For 8 point defects in crystals that contain lutetium, the distance to the site's neighbours and substitution energy were calculated in SevenNet at the SevenNet-0 level and are listed below.

```
crystal,crystal structure,defect,mean distance to neighbours (Å),substitution energy (eV)
LuScSi2O7,C2,"N-doped, cell of 33 atoms",1.7176,5.09
LuBi2ClO4,P4/mmm,"S-doped, cell of 32 atoms",3.5698,2.28
LuScAl2O6,P-3m1,"F-doped, cell of 30 atoms",1.9207,0.76
LuInCu2,Heusler,"Ag-doped, cell of 32 atoms",2.8474,0.74
Lu2AgIrBi2,R3m,"Ru-doped, cell of 24 atoms",2.8471,0.67
LaLuO3,P3m1,"Sc-doped, cell of 30 atoms",2.0602,0.54
LaLuTa2O8,C2,"Hf-doped, cell of 24 atoms",2.0185,0.37
LuNi2B2C,I4/mmm,"Mn-doped, cell of 30 atoms",2.0737,0.27
```

There is no evident trend linking substitution energy to distance to the site's neighbours in the data below.